For 15 titanium vacancies in crystals that contain titanium, the table gives the density of states near the Fermi level and defect formation energy, as calculated with r2SCAN in GPAW 26.7.0.

| crystal | crystal structure | defect | DOS within 0.4 eV of the Fermi level (states/eV per atom) | defect formation energy (eV) |
|---|---|---|---|---|
| Ti8C5 | R-3m | Ti vacancy (3-fold site), cell of 25 atoms | 0.567 | 4.59 |
| TiCrC2 | R-3m | Ti vacancy, cell of 27 atoms | 0.469 | 5.28 |
| TiTaCN | R3m | Ti vacancy, cell of 27 atoms | 0.246 | 3.74 |
| TiTaC2 | P4/mmm | Ti vacancy, cell of 31 atoms | 0.230 | 6.36 |
| Ti2Cd | I4/mmm | Ti vacancy, cell of 26 atoms | 0.795 | 2.83 |
| Ti | fcc | Ti vacancy, cell of 26 atoms | 1.492 | 2.20 |
| Hf2TiC3 | P-3m1 | Ti vacancy, cell of 23 atoms | 0.266 | 9.54 |
| ZrTi2CN2 | I4mm | Ti vacancy (next to 4 C and 2 N), cell of 29 atoms | 0.261 | 5.57 |
| Ti2N | P4_2/mnm | Ti vacancy, cell of 23 atoms | 0.557 | 1.67 |
| TiH2 | fluorite | Ti vacancy, cell of 47 atoms | 0.405 | 2.19 |
| ZrTi4N5 | C2/m | Ti vacancy (site 2 of 2), cell of 29 atoms | 0.323 | 2.87 |
| Hf3TiC4 | Pmmm | Ti vacancy, cell of 31 atoms | 0.236 | 8.91 |
| Ti2Ag2SiGe | Pmn2_1 | Ti vacancy (7-fold site), cell of 23 atoms | 0.628 | 1.73 |
| ZrHfTiN3 | P3m1 | Ti vacancy, cell of 23 atoms | 0.286 | 2.90 |
| HfTiB4 | P6/mmm | Ti vacancy, cell of 23 atoms | 0.160 | 5.63 |

- Of all entries, the Ti vacancy in Hf2TiC3 has the highest defect formation energy and the Ti vacancy in Ti2N the lowest: 9.54 eV and 1.67 eV.
- The density of states near the Fermi level tends to be lower where the defect formation energy is higher.
- An exception: the defect formation energy of the Ti vacancy in Ti8C5 is higher than that of the Ti vacancy in TiH2 (4.59 eV against 2.19 eV), but its density of states near the Fermi level is higher (0.567 states/eV per atom against 0.405 states/eV per atom).

Defect energies are given for neutral defects, with atoms exchanged with the pure elements.